# Ionisation energy, surface energy, mean nearest-neighbour distance and electron affinity for a set of films that contain silver

Listed here are the ionisation energy, surface energy, mean nearest-neighbour distance and electron affinity of 8 films that contain silver. All values were obtained from PBEsol calculations run in the unnamed plane-wave code.

| crystal | crystal structure | film | ionisation energy (eV) | surface energy (J/m²) | mean nearest-neighbour distance (Å) | electron affinity (eV) |
|---|---|---|---|---|---|---|
| AlGaAg2As2I2(100) | C2 | 6.1 Å | 4.8 | 0.29 | 2.523 | 3.67 |
| BaAgP(11-20) | P6_3/mmc | 11.1 Å | 3.4 | 0.87 | 2.721 | 3.15 |
| Ag2SnTe2Se(010) | Cmc2_1 | 20.1 Å | 4.8 | 0.17 | 2.646 | 4.64 |
| LiAgCl2(10-10) | R-3m | 7.5 Å | 6.4 | 0.25 | 2.420 | 4.13 |
| Ag2HgGeSe4(100) | I-42m | 11.8 Å | 5.9 | 0.39 | 2.441 | 5.09 |
| AgIO4(001) | I4_1/a | 5.8 Å | 7.0 | 0.20 | 1.885 | 6.78 |
| Ag2O3(110) | Fdd2 | 12.1 Å | 6.2 | 1.46 | 1.981 | 6.14 |
| BeAg2SnS4(100) | I-4 | 5.6 Å | 5.6 | 0.60 | 2.200 | 3.74 |

Of all entries, AgIO4(001) has the largest electron affinity, at 6.78 eV, while BaAgP(11-20) has the smallest electron affinity, at 3.15 eV. A higher ionisation energy mostly goes together with a larger electron affinity in this table. A counterexample is given by LiAgCl2(10-10) and Ag2HgGeSe4(100). Although LiAgCl2(10-10) has the higher ionisation energy (6.4 eV against 5.9 eV), a smaller electron affinity is obtained for it (4.13 eV against 5.09 eV).